The data set covers 11 films that contain silicon. For each of them the table gives the work function, density of states near the Fermi level and mean nearest-neighbour distance, calculated with PBEsol in the unnamed code.

| crystal | crystal structure | film | work function (eV) | DOS within 0.2 eV of the Fermi level (states/eV per atom) | mean nearest-neighbour distance (Å) |
|---|---|---|---|---|---|
| Hf2Si(100) | I4/mcm | 9.8 Å | 3.1 | 0.703 | 2.68 |
| YRu2Si2(100) | I4/mmm | 8.3 Å | 4.5 | 0.707 | 2.49 |
| CoNiSi4(001) | C2/m | 19.3 Å | 5.1 | 0.286 | 2.29 |
| TiNiSi4(11-20) | R-3m | 9.1 Å | 4.7 | 0.424 | 2.33 |
| Ta2NbSi2Ge4(001) | C222 | 20.0 Å | 4.4 | 0.578 | 2.61 |
| ZrTiSi2(100) | – | 10 Å, Zr at the surface | 3.6 | 0.579 | 2.55 |
| NbNiSi(110) | half-Heusler | 9.9 Å | 4.6 | 0.433 | 2.37 |
| WSiGe(100) | I4mm | 4.9 Å | 4.8 | 0.480 | 2.51 |
| HfTiSi3Ge(100) | C2 | 6.5 Å | 4.2 | 0.576 | 2.56 |
| Si4Ge3SnC2(010) | Cm | 5.5 Å | 4.9 | 0.366 | 2.05 |
| RuSi(110) | CsCl type | 6.2 Å | 5.0 | 0.530 | 2.48 |

On the whole, a higher density of states near the Fermi level goes with a larger mean nearest-neighbour distance in this table. Compare YRu2Si2(100) with Ta2NbSi2Ge4(001). With 0.707 states/eV per atom against 0.578 states/eV per atom, YRu2Si2(100) has a higher density of states near the Fermi level, yet its mean nearest-neighbour distance of 2.49 Å is smaller than the 2.61 Å of Ta2NbSi2Ge4(001). Of all the crystals here, YRu2Si2(100) has the highest density of states near the Fermi level (0.707 states/eV per atom) and CoNiSi4(001) the lowest density of states near the Fermi level (0.286 states/eV per atom). The 3 crystals that contain nickel have a mean density of states near the Fermi level of 0.381 states/eV per atom, the others one of 0.565 states/eV per atom.